Computed elastic constant C33 and shear modulus for a set of crystals of three elements

For 9 crystals of three elements, the elastic constant C33 and shear modulus listed here were calculated with PBEsol, using the unnamed code.

```
crystal	structure	C33 (GPa)	shear modulus (GPa)
Ti5AlSb2	I4/mcm	220	69
Zn2SnS3	P-3m1	131	34
NbAl5Rh4	P4/mmm	275	102
MgHg2Te3	P3m1	62	13
TiCuMo	P4/nmm	310	86
Rb3As5O9	P31m	26	4
NbAlC2	P-6m2	491	136
YPd2Si2	I4/mmm	235	59
TiNbN2	P4/nmm	677	177
```

The shear modulus ranges from 4 GPa for Rb3As5O9 to 177 GPa for TiNbN2. In general, a higher elastic constant C33 goes together with a higher shear modulus, though not in every case.

One exception is TiCuMo: its elastic constant C33 is higher than that of NbAl5Rh4 (310 GPa against 275 GPa), yet its shear modulus, 86 GPa, is lower than that of NbAl5Rh4, 102 GPa. The 3 crystals that contain niobium have a mean shear modulus of 138 GPa, the others one of 44 GPa.